Density, density of states near the Fermi level and lattice parameter a across crystals of space group Pm-3n

The rows hold 11 crystals of space group Pm-3n. Their density, density of states near the Fermi level and lattice parameter a are calculated values, obtained with r2SCAN in the unnamed plane-wave code. The mean atomic mass is not a calculated result. It follows from the formula.

```
crystal  mean atomic mass (u)  density (g/cm³)  DOS within 0.2 eV of the Fermi level (states/eV per atom)  a (Å)
Fe3As                    60.6              8.1                                                      0.563   4.63
Re3Si                   146.7             17.2                                                      0.877   4.84
Re3Ge                   157.8             17.9                                                      0.894   4.89
Re3Sn                   169.3             17.6                                                      0.985   5.04
PtMo3                   120.7             12.9                                                      1.022   4.98
V                        50.9              6.3                                                      1.109   4.76
Ta3Pt                   184.5             17.8                                                      1.116   5.16
V3Cu                     54.1              7.0                                                      1.161   4.68
Nb3Ge                    87.8              8.6                                                      1.338   5.15
Nb3Au                   118.9             11.1                                                      1.424   5.22
Nb3In                    98.4              8.7                                                      1.478   5.31
```

Sort the rows by density of states near the Fermi level, and the lattice parameter a mostly rises along with it. Exceptions exist. Take V3Cu: its density of states near the Fermi level, 1.161 states/eV per atom, is higher than that of Re3Sn, 0.985 states/eV per atom. Yet its lattice parameter a, 4.68 Å, is smaller than that of Re3Sn, 5.04 Å. Down one group of the periodic table: Re3Si 4.84 Å, Re3Ge 4.89 Å, Re3Sn 5.04 Å. The lattice parameter a rises at each step. Averaged over the 3 crystals that contain niobium, the lattice parameter a is 5.23 Å. Over all other crystals it is 4.87 Å.